Calculated formation energy and band gap for crystals that contain bromine

The table below lists the formation energy and band gap of 17 crystals that contain bromine, all calculated with PBE in VASP 6.6.1.

| crystal | structure | formation energy (eV/atom) | band gap (eV) |
|---|---|---|---|
| Ni2PBr | P-4m2 | -0.0999 | 0.000 |
| Ta4BrN | P4mm | -0.2858 | 0.000 |
| CsKBrNO8 | I-4m2 | -0.2912 | 0.000 |
| Sn8Sb4BrCl3 | R-3m | -0.3043 | 0.000 |
| CuBr2 | P2_1/c | -0.3227 | 0.000 |
| Ag2IBr | Imm2 | -0.3303 | 0.652 |
| Ag2BrCl | Fd-3m | -0.4132 | 0.767 |
| KNi2PBr | I4mm | -0.4782 | 0.000 |
| CdBiS2Br | C2/m | -0.5892 | 1.730 |
| Mg4CBr4 | I4/mmm | -0.7092 | 0.890 |
| KHgBr3 | R3c | -1.0244 | 0.409 |
| Rb2SnI4Br2 | Imm2 | -1.0928 | 0.406 |
| Rb4CuAsBr3 | P-6m2 | -1.1580 | 0.000 |
| Sr2BrN | R-3m | -1.3309 | 1.828 |
| Cs2ScInBr6 | Fm-3m | -1.6731 | 2.369 |
| Na3ScBr4F2 | I4/mmm | -2.1391 | 3.434 |
| Cs2BrF | R-3m | -2.2180 | 4.311 |

The formation energy is highest for Ni2PBr and lowest for Cs2BrF, at -0.0999 eV/atom and -2.2180 eV/atom respectively. On the whole, crystals with a higher formation energy have a smaller band gap, though the trend is not strict. One exception is Ag2IBr against Rb4CuAsBr3: Ag2IBr has the higher formation energy (-0.3303 eV/atom against -1.1580 eV/atom), yet its band gap is larger, at 0.652 eV compared with 0.000 eV. Another counter-example: although Ag2BrCl has a higher formation energy than Rb2SnI4Br2 (-0.4132 eV/atom and -1.0928 eV/atom respectively), its band gap is larger, at 0.767 eV compared with 0.406 eV. Taking only the 3 crystals that contain caesium, the mean formation energy is -1.3941 eV/atom. For the others it is -0.7341 eV/atom. As is usual with PBE, the calculated band gaps are likely to be smaller than the measured values.